Table of minimum direct gap and formation energy for crystals of three elements

Using the unnamed code with r2SCAN+rVV10, the minimum direct gap and formation energy were calculated for 11 crystals of three elements. The table shows the results. Mean atomic masses come straight from the formula, not from the calculations.

```
crystal   structure  minimum direct gap (eV)  formation energy (eV/atom)  mean atomic mass (u)
SiSnS4        P-4m2                     1.95                      -0.576                    46
YAl2N3        P-3m1                     1.78                      -1.425                    31
ZnBe3O4       I-42m                     5.15                      -2.604                    20
Ba3Sc2O6     I4/mmm                     2.34                      -3.398                    54
ZnWO4        I4_1/a                     2.56                      -2.058                    52
CdCo2O4        Pmmn                     1.22                      -1.362                    42
MgTiO3          R-3                     4.08                      -3.298                    24
ZrPdS4         P2/m                     0.69                      -1.014                    54
CsNaSe       P4/nmm                     2.02                      -0.986                    78
ZrPtSe4        P2/m                     0.81                      -0.909                   100
Lu2Ti2O7      Fd-3m                     3.11                      -3.670                    51
```

The minimum direct gap ranges from 0.69 eV for ZrPdS4 to 5.15 eV for ZnBe3O4. A larger minimum direct gap mostly goes with a lower formation energy in this table.

Against this tendency, SiSnS4 has a larger minimum direct gap than ZrPdS4 (1.95 eV against 0.69 eV) and still a higher formation energy (-0.576 eV/atom against -1.014 eV/atom). For the 6 crystals that contain oxygen, the minimum direct gap averages 3.08 eV. The other crystals average 1.45 eV.